The following defect formation energy and density of states near the Fermi level values were obtained from ABINIT calculations with PBEsol. The set comprised 6 point defects in crystals that contain tantalum.

| crystal | crystal structure | defect | defect formation energy (eV) | DOS within 0.4 eV of the Fermi level (states/eV per atom) |
|---|---|---|---|---|
| TaC | NiAs type | O interstitial, cell of 37 atoms | -0.164 | 0.4 |
| TaNbAl6 | C2/m | Al vacancy (next to 8 Al, 1 Nb and 3 Ta), cell of 23 atoms | 2.808 | 0.4 |
| Ta3NbSi4C8 | I-4m2 | Ta vacancy (site 2 of 2), cell of 31 atoms | 3.181 | 0.3 |
| TiTaB4 | P6/mmm | Ti vacancy, cell of 23 atoms | 3.969 | 0.2 |
| TaNb3O8 | Cmmm | O vacancy (site 2 of 3), cell of 23 atoms | 5.679 | 0.3 |
| ScTaC2 | R-3m | Ta vacancy, cell of 27 atoms | 9.676 | 0.3 |

A higher defect formation energy mostly went together with a lower density of states near the Fermi level. Against the tendency, the Ta vacancy in ScTaC2 shows a higher defect formation energy than the Ti vacancy in TiTaB4 (9.676 eV vs. 3.969 eV), while its density of states near the Fermi level is higher (0.3 states/eV per atom vs. 0.2 states/eV per atom). Of all entries, the Ta vacancy in ScTaC2 had the highest defect formation energy (9.676 eV) and the O interstitial in TaC the lowest (-0.164 eV).